Below, the density and Young's modulus are listed for 14 crystals of space group C2/m. These values were obtained from calculations with r2SCAN+rVV10 in the unnamed code. The mean atomic mass is not a result of the calculations but follows directly from the formula.

\begin{tabular}{lrrr}
\hline
crystal & density (g/cm³) & Young's modulus (GPa) & mean atomic mass (u) \\
\hline
Ba2SiN2Cl2 & 3.689 & 34.0 & 57.4 \\
SnPb3Se4 & 7.062 & 32.7 & 132.0 \\
MgCdH4O4 & 3.866 & 86.7 & 20.5 \\
PbSbS2Br & 5.573 & 33.4 & 94.6 \\
VSnSe4 & 5.749 & 42.0 & 80.9 \\
In2Ag3BiO6 & 7.592 & 71.9 & 71.5 \\
MnI2 & 5.110 & 27.8 & 102.9 \\
PbSe & 7.480 & 31.3 & 143.1 \\
Y2Si2O7 & 4.037 & 162.1 & 31.5 \\
MnSnSe4 & 5.702 & 45.5 & 81.6 \\
La2GeI2 & 5.351 & 35.7 & 120.8 \\
Ba2LaNbO6 & 6.244 & 115.7 & 60.2 \\
GePb3Se4 & 6.976 & 31.3 & 126.3 \\
Sr2SiN2Cl2 & 3.204 & 45.1 & 43.2 \\
\hline
\end{tabular}

Where the mean atomic mass is higher, the Young's modulus is mostly lower. An exception is seen with MnSnSe4 and Ba2SiN2Cl2: MnSnSe4 has the higher mean atomic mass (81.6 u against 57.4 u), yet its Young's modulus (45.5 GPa) is higher than that of Ba2SiN2Cl2 (34.0 GPa). The Young's modulus is highest for Y2Si2O7 (162.1 GPa) and lowest for MnI2 (27.8 GPa).